This table brings together 11 crystals with the antifluorite structure and their minimum optical phonon frequency, maximum zone-centre phonon frequency without LO shift and volume per atom. The numbers come from PBEsol calculations run in VASP.

```
crystal,min. optical phonon at Γ (cm⁻¹),"max. phonon at Γ, no LO shift (cm⁻¹)",volume per atom (Å³)
In2Pb,81.38,89.6,31.8
In2Sn,90.53,106.0,29.9
K2Pt,93.15,119.2,35.0
In2Ge,100.25,121.1,25.9
Ag2Pb,83.31,125.4,23.6
Cd2C,143.75,167.3,16.2
In2Si,106.54,178.5,24.6
Hf2Ni,150.57,185.2,19.1
Ta2Ni,159.89,206.7,16.9
Al2Mo,267.02,282.8,18.2
Al2Pd,242.52,283.5,17.0
```

Of all the crystals in the table, K2Pt has the largest volume per atom at 35.0 Å³, while Cd2C has the smallest volume per atom at 16.2 Å³. On the whole, crystals with a higher maximum zone-centre phonon frequency without LO shift have a smaller volume per atom, though not every pair follows this. Al2Mo goes against this: its maximum zone-centre phonon frequency without LO shift is higher than that of Cd2C (282.8 cm⁻¹ against 167.3 cm⁻¹), yet its volume per atom is larger (18.2 Å³ against 16.2 Å³). With maximum zone-centre phonon frequency without LO shift values of 119.2 cm⁻¹ and 121.1 cm⁻¹, K2Pt and In2Ge are hard to tell apart, but their volume per atom of 35.0 Å³ and 25.9 Å³ sets them clearly apart.